## Calculated mean nearest-neighbour distance, in-plane Young's modulus and electron affinity for single layers that contain tellurium

For 6 single layers that contain tellurium I calculated the mean nearest-neighbour distance, in-plane Young's modulus and electron affinity with PBE, using CP2K. The results are in the table below.

| crystal | mean nearest-neighbour distance (Å) | in-plane Young's modulus (N/m) | electron affinity (eV) |
|---|---|---|---|
| PbBi2Te4 | 3.17 | 68.88 | 4.5 |
| GaInTe2 | 2.73 | 45.87 | 4.2 |
| GeSb2Te4 | 3.01 | 85.35 | 4.2 |
| W3Te2Se4 | 2.60 | 103.54 | 3.5 |
| HfTe2 | 2.90 | 47.28 | 4.4 |
| SnBiSbTe4 | 3.12 | 73.18 | 4.4 |

Electron affinity ranges from 3.5 eV for W3Te2Se4 up to 4.5 eV for PbBi2Te4. On the whole, electron affinity rises with mean nearest-neighbour distance in this table, with some exceptions. GeSb2Te4 does not fit the trend. Compared with HfTe2, its mean nearest-neighbour distance is larger (3.01 Å against 2.90 Å), while its electron affinity is smaller (4.2 eV against 4.4 eV).